## Density, mean nearest-neighbour distance, band gap and effective hole mass of crystals of space group R-3m

The density, mean nearest-neighbour distance, band gap and effective hole mass given here for 7 crystals of space group R-3m are results of r2SCAN calculations carried out with VASP 6.6.1.

```
crystal	density (g/cm³)	mean nearest-neighbour distance (Å)	band gap (eV)	hole mass (mₑ)
Si3Ge3N8	5.39	1.890	3.13	0.8
AuIrS2	9.76	2.319	1.26	0.6
Y2ScGaN4	5.78	2.292	0.99	0.6
Sc4Cu3AgO8	4.80	1.937	2.43	1.0
NaYbTe2	6.10	3.090	1.61	0.3
MgGeN2	5.52	2.075	3.03	0.7
LaTlS2	5.76	3.001	2.36	0.4
```

Where the band gap is larger, the density is usually lower. This does not hold for Si3Ge3N8 and Sc4Cu3AgO8. The band gap of Si3Ge3N8 is larger, 3.13 eV against 2.43 eV, while its density is higher, 5.39 g/cm³ against 4.80 g/cm³. A band gap of 3.13 eV is calculated for Si3Ge3N8, the largest value in the table. The smallest, 0.99 eV, belongs to Y2ScGaN4.